### Computed energy above the bulk, ionisation energy and effective hole mass of some sheets that contain tellurium

Calculations with PBE+D3(BJ) in GPAW give the energy above the bulk, ionisation energy and effective hole mass of the 9 sheets that contain tellurium collected in the table.

| crystal | form | energy above the bulk (J/m²) | ionisation energy (eV) | hole mass (mₑ) |
|---|---|---|---|---|
| CuTe2Cl | single layer | 0.4 | 5.001 | 0.8 |
| Ga2Te2ICl | 4 layers | 0.2 | 5.627 | 0.4 |
| Sn4TeSe4S3 | 2 layers | 0.4 | 5.827 | 0.4 |
| InTe | 3 layers | 0.3 | 4.893 | 0.9 |
| Bi3SbTe3Se3 | 2 layers | 0.4 | 5.107 | 0.3 |
| InTeI | 2 layers | 0.3 | 5.991 | 3.0 |
| GaTeCl | 2 layers | 0.3 | 6.527 | 0.3 |
| CrSiTe3 | 2 layers | 0.4 | 4.899 | 0.3 |
| TeO2 | 2 layers | 0.5 | 5.880 | 0.6 |

Ordering the crystals by effective hole mass does not bring any evident order to their energy above the bulk.